Crystals that contain sodium compared by Young's modulus and transverse speed of sound

The table below lists the Young's modulus and transverse speed of sound of 18 crystals that contain sodium, calculated with SevenNet-l3i5 in SevenNet.

| crystal | structure | Young's modulus (GPa) | transverse speed of sound (km/s) |
|---|---|---|---|
| Na6ZnAlSn | Cm | 12 | 1.4 |
| NaEuZn2 | P4/mmm | 26 | 1.4 |
| NaMn2InSe4 | I-42m | 26 | 1.5 |
| Na4MgCdCl8 | P2/m | 27 | 2.0 |
| Na4SiGeS5O | Cm | 28 | 2.2 |
| Na2LiGa3Se3S3 | P31c | 30 | 1.6 |
| NaLiY2Te4 | Cm | 35 | 1.7 |
| Na4SiGeSO5 | Cm | 56 | 2.8 |
| NaLiY2Se4 | Cm | 57 | 2.3 |
| Na2MnZnO4 | P-6m2 | 60 | 2.5 |
| NaSnS2 | Imma | 60 | 2.5 |
| KNaNb2O6 | R3m | 62 | 2.3 |
| Na3Ga2Tl3N6 | P-6 | 63 | 1.9 |
| Na4SiGeO6 | Cm | 77 | 3.2 |
| NaLiCu2O4 | P-1 | 81 | 2.7 |
| Na2ZnGeO4 | C2/m | 144 | 3.4 |
| NaNb4O5F | P4/mmm | 151 | 3.2 |
| NaYSn2O6 | P4/mmm | 196 | 3.7 |

On the whole, the transverse speed of sound follows the Young's modulus. Where the Young's modulus is higher, the transverse speed of sound is usually higher too. Not every pair follows it, however. For Na3Ga2Tl3N6 the Young's modulus is 63 GPa and for Na4SiGeSO5 it is 56 GPa, so Na3Ga2Tl3N6 has the higher Young's modulus, but its transverse speed of sound of 1.9 km/s is lower than the 2.8 km/s found for Na4SiGeSO5. Averaged over the 9 crystals that contain oxygen, the Young's modulus is 95 GPa, against 37 GPa for the rest. At 196 GPa, the Young's modulus of NaYSn2O6 is the highest listed, whereas that of Na6ZnAlSn, at 12 GPa, is the lowest.